## Band gaps of crystals of space group I4/mmm

For 13 crystals of space group I4/mmm, we calculated the band gaps with HSE06 in VASP 6.6.1, and the results are gathered in the table below. We take the crystal structures as relaxed earlier with PBEsol. We should keep in mind that the mean atomic mass comes from the formula alone, not from the calculations.

```
crystal,mean atomic mass (u),band gap (eV)
Na6SeS2,31.2,3.28
MgZn2O3,33.8,3.39
Li3ICl2,36.4,5.69
RbCuO,55.0,2.82
Nd2CuO4,59.4,0.00
Zn3Br4F2,61.5,3.19
Ba2ZnN2,73.6,1.16
Sn4PbS5,84.2,0.17
Ba4As2O,102.2,1.21
Sn4PbSe5,107.7,0.17
Sn4PbTe5,132.0,0.20
Pb5Te4S,157.8,0.71
InAu2,169.6,0.00
```

Averaged over the 4 crystals that contain lead, the band gap is 0.31 eV, compared with 2.30 eV for the remaining crystals. There is a general tendency for the band gap to be smaller in crystals whose mean atomic mass is higher. Not every pair follows this. Although Pb5Te4S has a higher mean atomic mass than Nd2CuO4 (157.8 u against 59.4 u), its band gap is larger (0.71 eV against 0.00 eV).